# Computed electronic permittivity, effective electron mass and minimum direct gap, crystals that contain nitrogen

Calculations with r2SCAN in the unnamed plane-wave code gave the electronic permittivity, effective electron mass and minimum direct gap of the 12 crystals that contain nitrogen in this table. The geometries come from an earlier relaxation with another method, PBE. The mean atomic mass needs no calculation of the crystal. The formula gives it.

```
crystal    structure  electronic relative permittivity  electron mass (mₑ)  minimum direct gap (eV)  mean atomic mass (u)
Si3N4         P6_3/m                             4.038                0.50                    5.111                 20.04
ZnAl6SiN8         Pm                             4.417                0.30                    4.354                 22.96
HfSi5N8          I-4                             4.922                0.45                    3.879                 30.78
ZrSi5N8          I-4                             5.053                0.43                    3.792                 24.55
ScGa2N3       P6_3mc                             5.948                0.22                    2.473                 37.74
SrCaNCl          R3m                             4.284                0.58                    2.473                 44.29
YAlN2           C2/m                             5.440                0.33                    2.397                 35.98
ScGa5N6         P3m1                             5.777                0.20                    2.272                 39.80
Sc3In2N5        C2/m                             8.578                0.58                    2.066                 43.45
Hf3Ge3N8         P-6                             5.447                0.33                    1.899                 61.82
YGa5N6          P3m1                             6.059                0.18                    1.893                 43.46
Hf3Si3N8        Imm2                             6.668                0.50                    1.762                 52.27
```

Split the table: 3 crystals contain gallium, with a mean effective electron mass of 0.20 mₑ. The others average 0.44 mₑ. The effective electron mass gives no clear guide to the electronic permittivity here.